Crystals that contain cadmium: mean nearest-neighbour distance, density and isotopically pure lattice thermal conductivity at 300 K

Calculations with PBEsol in the unnamed plane-wave code gave the mean nearest-neighbour distance, density and isotopically pure lattice thermal conductivity at 300 K of 17 crystals that contain cadmium, which are collected in this table. The mean atomic mass was taken from the formula and was not calculated.

```
crystal      structure  mean nearest-neighbour distance (Å)  density (g/cm³)  lattice thermal conductivity at 300 K, single isotopes (W/(m K))  mean atomic mass (u)
CdGeP2           I-42d                                2.387              4.6                                                             14.51                 61.75
ZnCd3S4          P-43m                                2.406              4.7                                                             11.91                 66.36
ZnCdO2          Pmn2_1                                2.015              6.4                                                              9.32                 52.45
Cd2SnO4           Imma                                2.116              6.9                                                              8.36                 58.22
CdSiAs2          I-42d                                2.430              5.1                                                              6.96                 72.58
ZnCdO2            P3m1                                2.027              6.3                                                              5.71                 52.45
ZnCd2Te3          Imm2                                2.690              5.8                                                              5.46                112.17
Mg5CdS6           C2/m                                2.585              3.3                                                              4.76                 35.52
ZnCd2Te3          P3m1                                2.718              5.8                                                              4.70                112.17
ZnCdSe2           P3m1                                2.491              5.5                                                              4.31                 83.93
Cd3HgS4           P3m1                                2.525              5.6                                                              3.78                 83.26
Cd4Te3S          P-43m                                2.656              5.7                                                              3.72                108.06
Cd3HgSe4          P3m1                                2.637              6.3                                                              2.30                106.71
Zn2Cd2TeS3        P3m1                                2.438              5.0                                                              2.05                 72.42
In2CdTe4           I-4                                2.808              5.9                                                              1.99                121.78
Cd2HgTe3          Imm2                                2.811              6.5                                                              1.99                134.70
Cd5HgTe4Se2       P3m1                                2.731              6.2                                                              1.82                119.25
```

No crystal in the table had an isotopically pure lattice thermal conductivity at 300 K above that of CdGeP2, which was 14.51 W/(m K), or below that of Cd5HgTe4Se2, which was 1.82 W/(m K). Crystals with a higher isotopically pure lattice thermal conductivity at 300 K mostly had a smaller mean nearest-neighbour distance. The tendency did not hold for ZnCd2Te3 (Imm2) and Zn2Cd2TeS3. ZnCd2Te3 (Imm2) had an isotopically pure lattice thermal conductivity at 300 K of 5.46 W/(m K) and a mean nearest-neighbour distance of 2.690 Å, while Zn2Cd2TeS3 had 2.05 W/(m K) and 2.438 Å, so the higher isotopically pure lattice thermal conductivity at 300 K came with the larger mean nearest-neighbour distance. Splitting the table into the 7 crystals that contain tellurium and the rest gave mean isotopically pure lattice thermal conductivities at 300 K of 3.10 W/(m K) and 7.19 W/(m K).